For 9 gallium-doped crystals, the maximum atomic spin moment and gap between filled and empty levels were calculated with r2SCAN, using GPAW. The results are collected in the following table.

\begin{tabular}{lrrrr}
\hline
crystal & crystal structure & defect & max. spin moment of an atom (μB) & gap between filled and empty levels (eV) \\
\hline
Si3SnC4 & P-43m & Ga-doped, cell of 64 atoms & 0.03 & 0.000 \\
TiSnS4 & I-4 & Ga-doped, cell of 30 atoms & 0.10 & 0.000 \\
Cs2SiF6 & Fm-3m & Ga-doped, cell of 36 atoms & 0.10 & 0.000 \\
C & Ia-3 & Ga-doped, cell of 32 atoms & 0.23 & 0.157 \\
ZnS & zinc blende & Ga-doped, cell of 32 atoms & 0.24 & 0.000 \\
CdBr2 & – & Ga-doped, sheet, cell of 36 atoms & 0.33 & 0.567 \\
PbCl2 & Pnma & Ga-doped, cell of 24 atoms & 0.35 & 1.166 \\
MnS & R-3m & Ga-doped, cell of 28 atoms & 4.24 & 0.519 \\
MnF2 & P4\_2/mnm & Ga-doped, cell of 24 atoms & 4.51 & 0.171 \\
\hline
\end{tabular}

Crystals with a larger maximum atomic spin moment tended to have a larger gap between filled and empty levels as well. This did not hold for Ga-doped MnF2 and Ga-doped CdBr2. The maximum atomic spin moment of Ga-doped MnF2 was larger (4.51 μB against 0.33 μB), while its gap between filled and empty levels was smaller (0.171 eV against 0.567 eV).